The volume per atom, minimum optical phonon frequency and maximum zone-centre phonon frequency without LO shift of 10 crystals of space group Imma were computed with PET-OMat-S. UPET 0.3.1 was used for all runs, and the table shows the results.

```
crystal   volume per atom (Å³)  min. optical phonon at Γ (cm⁻¹)  max. phonon at Γ, no LO shift (cm⁻¹)
HfSnS4                   23.98                            37.16                                323.70
Si5Sn2                   23.75                            11.45                                496.46
YZnIn                    22.42                            35.71                                209.61
AlPtPb                   20.06                           -48.17                                236.68
MgFePd                   15.91                            83.46                                302.57
SrSnO3                   13.79                            68.12                                696.80
ZnGeH6                   12.82                          -331.42                               1592.21
TiMoN                    12.15                           128.45                                587.20
ZnCoNiO4                 10.10                          -128.23                                637.09
MgAl2O4                   9.57                           225.19                                738.02
```

As a tendency, the maximum zone-centre phonon frequency without LO shift is lower in crystals whose volume per atom is larger. HfSnS4 and YZnIn break the tendency. With 23.98 Å³, HfSnS4 has a larger volume per atom than YZnIn, which has 22.42 Å³. Yet the maximum zone-centre phonon frequency without LO shift of HfSnS4, 323.70 cm⁻¹, is higher than that of YZnIn, 209.61 cm⁻¹. The mean volume per atom is 11.15 Å³ for the 3 crystals that contain oxygen, and 18.73 Å³ for the others.

Imaginary phonon frequencies are shown in the table with a negative sign. Any such value means that this form of the structure is not stable.